**Crystals of space group C2: effective hole mass, band gap and volume per atom**

We now look at 8 crystals of space group C2. Their effective hole mass, band gap and volume per atom, as given below, come from r2SCAN calculations carried out in VASP.

| crystal | hole mass (mₑ) | band gap (eV) | volume per atom (Å³) |
|---|---|---|---|
| Al3InCu2Au2Te8 | 0.22 | 0.898 | 29.41 |
| AlGa5Sb4As2 | 0.10 | 0.645 | 26.75 |
| In2Ag2TeSe3 | 0.15 | 0.402 | 29.48 |
| MgBe3Ge4P8 | 0.31 | 1.272 | 18.60 |
| Y3Sc3Ta2O14 | 1.78 | 3.998 | 12.52 |
| GaIn3Cd2S8 | 0.57 | 1.404 | 25.24 |
| Si2CO6 | 2.78 | 7.115 | 10.28 |
| Mg2Ge2SbAs3 | 0.17 | 0.920 | 26.20 |

There is a general tendency for the effective hole mass to be larger in crystals whose band gap is larger. An exception appears with AlGa5Sb4As2 and In2Ag2TeSe3. The effective hole mass of AlGa5Sb4As2 is smaller (0.10 mₑ, against 0.15 mₑ for In2Ag2TeSe3), even though AlGa5Sb4As2 has the larger band gap (0.645 eV, against 0.402 eV). The band gap ranges from 0.402 eV for In2Ag2TeSe3 up to 7.115 eV for Si2CO6.